The following table gives calculated values of density of states near the Fermi level, work function and mean nearest-neighbour distance for 12 films that contain yttrium. The calculations were carried out in Quantum ESPRESSO at the PBEsol level.

| crystal | crystal structure | film | DOS within 0.2 eV of the Fermi level (states/eV per atom) | work function (eV) | mean nearest-neighbour distance (Å) |
|---|---|---|---|---|---|
| YNi2B2C(100) | I4/mmm | 3.5 Å | 0.513 | 4.39 | 1.7972 |
| YSc2N3(10-10) | P-3m1 | 8.5 Å | 0.359 | 3.65 | 2.0899 |
| Y2C(11-20) | R-3m | 5.3 Å | 1.173 | 2.97 | 2.2990 |
| YTaBe2Si2(11-20) | P-3m1 | 7.4 Å | 0.504 | 4.24 | 2.3490 |
| YCo2Ge2(100) | I4/mmm | 5.9 Å | 0.896 | 4.24 | 2.4014 |
| YMgRu(010) | Cmcm | 13.6 Å | 0.976 | 3.40 | 2.7545 |
| YP(001) | rock salt | 11.2 Å | 0.090 | 4.06 | 2.7639 |
| YSc2(11-20) | R-3m | 5.0 Å | 2.157 | 3.01 | 3.0740 |
| YTa(001) | – | 10 Å, Ta at the surface | 1.242 | 4.24 | 3.0841 |
| Y2In(10-10) | P6_3/mmc | 4.6 Å | 1.211 | 3.28 | 3.0927 |
| YSc(001) | – | 10 Å, Sc at the surface | 2.543 | 2.81 | 3.2553 |
| LaY(001) | – | 10 Å, La at the surface | 1.740 | 2.87 | 3.5168 |

The calculated work function reaches its largest value for YNi2B2C(100), namely 4.39 eV, and its smallest for YSc(001), namely 2.81 eV. Crystals with a higher density of states near the Fermi level tend to have a smaller work function, although the trend is not strict. An exception to the trend appears when YNi2B2C(100) is compared with YP(001). The density of states near the Fermi level of YNi2B2C(100), 0.513 states/eV per atom, is higher than that of YP(001), 0.090 states/eV per atom, and still its work function is larger, 4.39 eV against 4.06 eV. The same kind of deviation also occurs for YCo2Ge2(100) relative to YSc2N3(10-10), where a higher density of states near the Fermi level (0.896 states/eV per atom versus 0.359 states/eV per atom) is accompanied by a work function that is larger (4.24 eV versus 3.65 eV). The mean work function amounts to 3.16 eV among the 3 crystals that contain scandium and to 3.74 eV among the remaining ones.